The following table gives calculated values of the minimum direct gap and ionisation energy for 6 films that contain arsenic. All calculations were carried out with RPBE+D3 in VASP. Before these calculations, the structures had been relaxed with a different method, PBE.

\begin{tabular}{lrrrr}
\hline
crystal & crystal structure & film & minimum direct gap (eV) & ionisation energy (eV) \\
\hline
Al3AsP2(11-20) & P3m1 & 3.9 Å & 2.326 & 5.84 \\
AlIn2As2P(010) & Cm & 4.2 Å & 1.895 & 5.30 \\
AlInAsP(11-20) & R3m & 6.2 Å & 0.578 & 5.19 \\
Al3In3Sb2AsP3(10-10) & P31m & 6.3 Å & 0.989 & 5.04 \\
Ga2SbAs(110) & – & 9 Å, As at the surface & 0.708 & 4.65 \\
K4BeAsP(11-20) & R3m & 14.2 Å & 0.466 & 2.63 \\
\hline
\end{tabular}

The highest ionisation energy in the table was that of Al3AsP2(11-20), 5.84 eV, and the lowest was that of K4BeAsP(11-20), 2.63 eV. As a tendency, the minimum direct gap increased along with the ionisation energy across the table. This did not hold for AlInAsP(11-20) and Al3In3Sb2AsP3(10-10). The ionisation energy of AlInAsP(11-20) was higher (5.19 eV against 5.04 eV), while its minimum direct gap was smaller (0.578 eV against 0.989 eV).